### Calculated distance to the site's neighbours and change in volume per atom of mercury-doped crystals

Listed here are 7 mercury-doped crystals with their distance to the site's neighbours and change in volume per atom, calculated with r2SCAN in the unnamed plane-wave code.

| crystal | crystal structure | defect | mean distance to neighbours (Å) | change in volume (%) |
|---|---|---|---|---|
| SiB3 | Imma | Hg-doped, cell of 64 atoms | 2.23 | 2.9 |
| Al4Ga2As3P3 | P3m1 | Hg-doped, cell of 48 atoms | 2.53 | 0.8 |
| AlFe3 | Fm-3m | Hg-doped, cell of 32 atoms | 2.59 | 2.1 |
| AlGa2InAs4 | R3m | Hg-doped, cell of 48 atoms | 2.62 | 0.7 |
| La2MgZn3Al4 | P-4m2 | Hg-doped, cell of 30 atoms | 2.68 | 1.0 |
| In2Pt | antifluorite | Hg-doped, cell of 24 atoms | 2.82 | 0.1 |
| InAgSe2 | R-3m | Hg-doped, cell of 28 atoms | 2.86 | −0.3 |

There is a tendency for the change in volume per atom to decrease as the distance to the site's neighbours increases. For Hg-doped AlFe3 and Hg-doped Al4Ga2As3P3 the order is not as expected. Hg-doped AlFe3 has a larger distance to the site's neighbours (2.59 Å against 2.53 Å) and a larger change in volume per atom (2.1 % against 0.8 %).